## Mean nearest-neighbour distances computed for crystals that contain titanium

The table below lists the mean nearest-neighbour distances of 8 crystals that contain titanium, calculated with PBE in VASP. The mean atomic mass is not a result of the calculations. It follows directly from the chemical formula.

| crystal | mean atomic mass (u) | mean nearest-neighbour distance (Å) |
|---|---|---|
| NaLiTi4O6 (P-3m1) | 26.4 | 2.127 |
| TiGaO3 (cubic perovskite) | 33.1 | 2.098 |
| TiMoN2 (Cc) | 43.0 | 2.146 |
| ZrTiSi3Ge (C2) | 49.3 | 2.632 |
| TiTaAl4 (Amm2) | 56.1 | 2.729 |
| Ti2FeRu (P4/mmm) | 63.2 | 2.604 |
| TiRh4W (F-43m) | 107.2 | 2.675 |
| ZrTi2Sn2Pb2 (Fmmm) | 119.8 | 2.962 |

At one end of the mean nearest-neighbour distance range stands ZrTi2Sn2Pb2 with 2.962 Å. At the other end stands TiGaO3 with 2.098 Å. The mean atomic mass and the mean nearest-neighbour distance tend to rise together: where the mean atomic mass is higher, the mean nearest-neighbour distance is usually larger too. Compare TiGaO3 and NaLiTi4O6: the mean atomic mass is 33.1 u for TiGaO3 and 26.4 u for NaLiTi4O6, so TiGaO3 has the higher mean atomic mass. Its mean nearest-neighbour distance, however, is smaller: 2.098 Å against 2.127 Å.